The mean nearest-neighbour distance and surface energy in this table come from PBEsol calculations in GPAW and cover 10 films with (001) faces that contain tungsten.

| crystal | crystal structure | film | mean nearest-neighbour distance (Å) | surface energy (J/m²) |
|---|---|---|---|---|
| W3Mo2(001) | C2/m | 14.9 Å | 2.6629 | 3.67 |
| NiW2(001) | I4/mmm | 8.3 Å | 2.4537 | 3.55 |
| WMoC(001) | P2_1/c | 12.1 Å | 2.0733 | 3.48 |
| VW2Si6(001) | Immm | 14.3 Å | 2.5470 | 3.04 |
| WMoSi4(001) | I4_1/amd | 11.7 Å | 2.5484 | 2.71 |
| Ti2WSi6(001) | C222 | 12.9 Å | 2.5453 | 2.20 |
| WMo2Si6(001) | C222 | 19.7 Å | 2.5208 | 2.20 |
| WGe2(001) | I4/mmm | 4.1 Å | 2.6441 | 1.73 |
| Al12W(001) | Im-3 | 3.8 Å | 2.6806 | 1.39 |
| TiWO4(001) | P2_1/c | 4.9 Å | 1.8689 | 1.02 |

Between surface energy and mean nearest-neighbour distance there is no clear pattern in this table. Of all entries, Al12W(001) has the largest mean nearest-neighbour distance, at 2.6806 Å, and TiWO4(001) has the smallest, at 1.8689 Å.